Young's modulus and volume per atom for a set of crystals that contain beryllium

The table below lists the Young's modulus and volume per atom of 12 crystals that contain beryllium, calculated with PET-OMat-S in UPET.

\begin{tabular}{lrrr}
\hline
crystal & structure & Young's modulus (GPa) & volume per atom (Å³) \\
\hline
Be12Pt & I4/mmm & 145.69 & 8.4 \\
YNbBe2Si2 & P-3m1 & 255.06 & 15.0 \\
Be2Ge2As3P & Pm & 115.41 & 19.8 \\
BeWO4 & F-43m & 77.45 & 20.7 \\
ZnBe2CdSe4 & Cm & 80.85 & 21.6 \\
Mg3Zn2BeCd2S8 & Cmm2 & 65.20 & 21.8 \\
BeCu2SnSe4 & Aem2 & 58.85 & 22.3 \\
ZnBeTeSe & P3m1 & 79.35 & 23.2 \\
Be2CdHgSe4 & P3m1 & 61.77 & 23.4 \\
Zn4Be2Te3Se3 & Cm & 73.16 & 24.3 \\
BeCu2GeTe3Se & P1 & 68.40 & 24.7 \\
ZnBeCd2Se4 & Pmm2 & 59.42 & 24.8 \\
\hline
\end{tabular}

On the whole, the Young's modulus tends to be lower where the volume per atom is larger. This does not hold for BeCu2GeTe3Se and BeCu2SnSe4. Although BeCu2GeTe3Se has a larger volume per atom, 24.7 Å³ against 22.3 Å³, its Young's modulus of 68.40 GPa is higher than the 58.85 GPa of BeCu2SnSe4. A further case is ZnBeTeSe compared with Mg3Zn2BeCd2S8. Their volume per atom values are 23.2 Å³ and 21.8 Å³, so the larger volume per atom belongs to ZnBeTeSe, while their Young's modulus values are 79.35 GPa and 65.20 GPa, which means the Young's modulus of ZnBeTeSe is higher. The smallest volume per atom belongs to Be12Pt, at 8.4 Å³. The largest belongs to ZnBeCd2Se4, at 24.8 Å³. On average, the volume per atom is 23.5 Å³ for the 7 crystals that contain selenium and 17.1 Å³ for the remaining ones. One limitation is that calculations of this kind can't tell whether all these crystals can be made. Some of them have only been described on paper.